## The elastic constant C12 and elastic constant C11 of crystals of two elements

We calculated the elastic constant C12 and elastic constant C11 of 11 crystals of two elements with LDA in CP2K 2026.2. The table reports the results. No calculation enters the mean atomic mass. It is derived from the formula of each crystal.

| crystal | C12 (GPa) | C11 (GPa) | mean atomic mass (u) |
|---|---|---|---|
| TiB2 (P6/mmm) | 72.5 | 708.8 | 23.16 |
| GeS2 (I-42d) | 1.1 | 51.2 | 45.58 |
| SnO2 (Pa-3) | 140.6 | 361.2 | 50.24 |
| FeCo (WC type) | 209.0 | 587.3 | 57.39 |
| CoGe (P2_13) | 136.4 | 287.1 | 65.78 |
| CoGe (CsCl type) | 163.2 | 222.2 | 65.78 |
| Sn3P4 (P6_3/m) | 38.5 | 61.2 | 68.58 |
| NiSe (rock salt) | 103.4 | 198.8 | 68.83 |
| CaSn3 (Cu3Au type) | 40.5 | 77.3 | 99.05 |
| Ge3Pb (P3m1) | 37.2 | 103.7 | 106.27 |
| Tl2Te5 (I4/m) | 9.3 | 44.8 | 149.54 |

Of all crystals in the table, FeCo has the highest elastic constant C12, at 209.0 GPa. The lowest elastic constant C12 belongs to GeS2, at 1.1 GPa. As a rule, a higher elastic constant C12 goes with a higher elastic constant C11, though the rule need not hold for every pair. The tendency does not hold for CoGe (CsCl type) and TiB2. Although the elastic constant C12 is higher for CoGe (CsCl type), at 163.2 GPa compared with 72.5 GPa, its elastic constant C11 of 222.2 GPa is lower than the 708.8 GPa of TiB2. Averaged over the 3 crystals that contain cobalt, the elastic constant C12 is 169.5 GPa. For the remaining crystals the mean is 55.4 GPa.